We run PBE calculations in SIESTA on 12 crystals of space group Cmc2_1 that contain oxygen and collect their effective electron mass and mean nearest-neighbour distance in the table below. We don't compute the mean atomic mass. It follows directly from the chemical formula.

```
crystal  electron mass (mₑ)  mean nearest-neighbour distance (Å)  mean atomic mass (u)
LaTaO4                  1.5                                 2.04                    64
LaSbO4                  0.5                                 2.09                    54
LaAsO4                  0.6                                 1.93                    46
Sc2HfO5                 1.8                                 2.05                    44
MgZn2O3                 0.2                                 2.00                    34
Sc2ZrO5                 1.7                                 2.05                    33
K2SiO3                  0.5                                 1.99                    26
Sc2SiO5                 1.2                                 1.87                    25
Li2GeO3                 0.5                                 1.85                    22
Na2SiO3                 0.5                                 1.87                    20
Si2N2O                  0.8                                 1.69                    20
Li2SiO3                 0.5                                 1.75                    15
```

Of all these crystals, Si2N2O shows the smallest mean nearest-neighbour distance at 1.69 Å, while LaSbO4 reaches 2.09 Å, the largest mean nearest-neighbour distance here. When the mean atomic mass goes up, the mean nearest-neighbour distance mostly goes up with it. LaAsO4 breaks this: its mean atomic mass is 46 u against 33 u for Sc2ZrO5, so it has the higher mean atomic mass, yet its mean nearest-neighbour distance of 1.93 Å is smaller than the 2.05 Å of Sc2ZrO5.